Table: Drude plasma energy and transverse speed of sound for crystals that contain indium

The table lists Drude plasma energy and transverse speed of sound for 9 crystals that contain indium, calculated with PBEsol in VASP 6.6.1.

```
crystal    structure  Drude plasma energy (eV)  transverse speed of sound (km/s)
NaIn3     Cu3Au type                     8.580                             1.505
In4Pt          Im-3m                     7.581                             1.907
LiIn2Pd      Heusler                     6.848                             1.969
In2AuPd2        P3m1                     6.404                             1.560
In3NiCu         P3m1                     5.700                             2.207
LuInCuAu       F-43m                     5.532                             1.567
InPd5          P-62m                     4.637                             2.150
Ti3InC         Pm-3m                     2.828                             4.060
La2InSi         Amm2                     2.707                             2.132
```

Of all entries, Ti3InC has the highest transverse speed of sound, 4.060 km/s, and NaIn3 the lowest, 1.505 km/s. Crystals with a higher transverse speed of sound tend to have a lower Drude plasma energy. Compare In4Pt with In2AuPd2: the transverse speed of sound of In4Pt is higher at 1.907 km/s (against 1.560 km/s), but its Drude plasma energy of 7.581 eV is higher than the 6.404 eV of In2AuPd2. Compare also LiIn2Pd with LuInCuAu: the higher transverse speed of sound belongs to LiIn2Pd at 1.969 km/s, against 1.567 km/s for LuInCuAu, yet LiIn2Pd has the higher Drude plasma energy, 6.848 eV against 5.532 eV.